**Crystals of four elements: calculated estimated Vickers hardness, effective electron mass and longitudinal speed of sound**

We begin with a table of 10 crystals of four elements. It shows the estimated Vickers hardness, effective electron mass and longitudinal speed of sound of each crystal, calculated in VASP with PBEsol.

| crystal | structure | estimated Vickers hardness (GPa) | electron mass (mₑ) | longitudinal speed of sound (km/s) |
|---|---|---|---|---|
| Al3In2As3P2 | R3m | 5 | 0.091 | 5.3 |
| AlGa2As2P | Imm2 | 7 | 0.089 | 5.5 |
| AlGaIn2N4 | P3m1 | 11 | 0.097 | 6.5 |
| AlGa2As2P | Cm | 7 | 0.086 | 5.5 |
| AlGa3SbAs3 | Pmm2 | 6 | 0.030 | 4.8 |
| Al2GaB3N6 | Cm | 21 | 0.597 | 10.5 |
| Al2Ga4P3N3 | C222 | 10 | 0.161 | 7.1 |
| GaBAsP | R3m | 11 | 0.306 | 6.6 |
| AlGaIn4N6 | Cm | 11 | 0.063 | 6.2 |
| AlB2PN2 | I-4m2 | 25 | 0.333 | 11.7 |

The estimated Vickers hardness ranges from 5 GPa for Al3In2As3P2 to 25 GPa for AlB2PN2. The table suggests a connection between estimated Vickers hardness and longitudinal speed of sound. Crystals with a higher estimated Vickers hardness usually show a higher longitudinal speed of sound as well. The tendency does not hold for every pair. Compare AlGaIn2N4 and Al2Ga4P3N3: AlGaIn2N4 has the higher estimated Vickers hardness (11 GPa against 10 GPa), while its longitudinal speed of sound is lower (6.5 km/s against 7.1 km/s). The 3 crystals that contain boron have a mean estimated Vickers hardness of 19 GPa, while the others have a mean of 8 GPa.